Here we give the gap between filled and empty levels and change in volume per atom of 7 scandium-doped crystals that contain oxygen. The values come from r2SCAN+rVV10 calculations in the unnamed plane-wave code.

```
crystal     crystal structure                      defect  gap between filled and empty levels (eV)  change in volume (%)
La2O3                   P-3m1  Sc-doped, cell of 45 atoms                                      4.16                  −0.8
Ti3PbO8                  Cmmm  Sc-doped, cell of 48 atoms                                      0.00                  −0.8
PbTiO3                   P4mm  Sc-doped, cell of 40 atoms                                      0.00                   0.9
LaAlO3                   R-3c  Sc-doped, cell of 40 atoms                                      4.24                  −0.8
BaSr2Ti3O9              P-3m1  Sc-doped, cell of 30 atoms                                      0.00                   2.6
LiLa2FeO6                 R-3  Sc-doped, cell of 40 atoms                                      1.26                  −0.2
CaWO4                  I4_1/a  Sc-doped, cell of 48 atoms                                      0.00                  −2.6
```

Sc-doped BaSr2Ti3O9 has the largest change in volume per atom in the table, 2.6 %. Sc-doped CaWO4 has the smallest, −2.6 %. Knowing the gap between filled and empty levels of a crystal here does not tell us much about its change in volume per atom. Of the crystals here, 3 contain titanium. For them the mean change in volume per atom is 0.9 %, against −1.1 % for the others.